The table below lists volume per atom and density for 11 crystals of space group F-43m that contain copper, calculated with PBE in Quantum ESPRESSO 7.5. The mean atomic mass is not a calculated result. It follows from the formula.

| crystal | mean atomic mass (u) | volume per atom (Å³) | density (g/cm³) |
|---|---|---|---|
| Cu2AuBi | 133.26 | 18.46 | 12.0 |
| TiTaCuRu | 98.36 | 15.19 | 10.8 |
| InCuIr4O8 | 76.80 | 12.49 | 10.2 |
| NiCu2Ag | 73.41 | 13.16 | 9.3 |
| AlNiCuAg | 64.27 | 13.63 | 7.8 |
| CaCu5 | 59.63 | 14.75 | 6.7 |
| NiCuRh4S8 | 56.45 | 16.79 | 5.6 |
| Cr4InCuS8 | 45.92 | 18.53 | 4.1 |
| Cr4GaCuS8 | 42.70 | 17.73 | 4.0 |
| ZnCuO2 | 40.23 | 11.98 | 5.6 |
| Cr4AlCuS8 | 39.64 | 17.64 | 3.7 |

The highest density in the table belongs to Cu2AuBi at 12.0 g/cm³, the lowest to Cr4AlCuS8 at 3.7 g/cm³. Mean atomic mass generally follows density: crystals whose density is higher mostly have a higher mean atomic mass. ZnCuO2 and Cr4InCuS8 run against this tendency. ZnCuO2 has the higher density, 5.6 g/cm³ against 4.1 g/cm³, yet its mean atomic mass is lower: 40.23 u against 45.92 u. Cr4InCuS8 has the heavier atoms, yet it is less dense than ZnCuO2. The reason is the volume per atom: 18.53 Å³ for Cr4InCuS8 against 11.98 Å³ for ZnCuO2. Density increases steadily down the group: Cr4AlCuS8 3.7 g/cm³, Cr4GaCuS8 4.0 g/cm³, Cr4InCuS8 4.1 g/cm³. Mean density is 3.9 g/cm³ for the 3 crystals that contain chromium and 8.5 g/cm³ for the rest.